## Worked example: density of states near the Fermi level and defect formation energy of sulfur vacancies

Below you will find 15 sulfur vacancies, together with their density of states near the Fermi level and defect formation energy. These numbers were calculated using GPAW 26.7.0 and PBE+D3(BJ).

| crystal | crystal structure | defect | DOS within 0.4 eV of the Fermi level (states/eV per atom) | defect formation energy (eV) |
|---|---|---|---|---|
| TiSn3S8 | Pm | S vacancy (site 6 of 8), cell of 23 atoms | 0.14 | 1.4 |
| NbW3S8 | Pmm2 | S vacancy (site 2 of 4), cell of 23 atoms | 0.20 | 3.1 |
| NbW2MoS8 | P-6m2 | S vacancy (site 3 of 4), cell of 35 atoms | 0.20 | 3.6 |
| NbW3SeS7 | Pm | S vacancy (site 7 of 7), cell of 23 atoms | 0.21 | 3.2 |
| Pt3SeS5 | P3m1 | S vacancy (site 3 of 5), cell of 35 atoms | 0.22 | 2.1 |
| GeSeS | P2/m | S vacancy, cell of 23 atoms | 0.23 | 0.9 |
| VMoS4 | P-6m2 | S vacancy (next to 3 V), cell of 23 atoms | 0.24 | 2.1 |
| TiMoS4 | P-6m2 | S vacancy (next to 3 Ti), cell of 23 atoms | 0.27 | 1.8 |
| TiMoSe2S2 | P3m1 | S vacancy (next to 3 Ti), cell of 23 atoms | 0.29 | 2.3 |
| NbWSe2S2 | P3m1 | S vacancy (next to 3 Nb), cell of 23 atoms | 0.30 | 3.1 |
| NbMo3S8 | Pmm2 | S vacancy (site 4 of 4), cell of 23 atoms | 0.34 | 3.5 |
| TaPtSe2S2 | P-3m1 | S vacancy, cell of 23 atoms | 0.41 | 2.0 |
| VS2 | P6_3/mmc | S vacancy, cell of 23 atoms | 0.48 | 2.0 |
| Ta2Se3S | P3m1 | S vacancy, cell of 23 atoms | 0.48 | 3.6 |
| TaFeS4 | P-6m2 | S vacancy (next to 3 Ta), cell of 23 atoms | 0.52 | 3.2 |

The 5 crystals that contain niobium have a mean defect formation energy of 3.3 eV, while the rest have a mean of 2.1 eV. There is no clear link between the defect formation energy and the density of states near the Fermi level among these crystals.

The defect energies are for neutral defects, with atoms exchanged with the pure elements.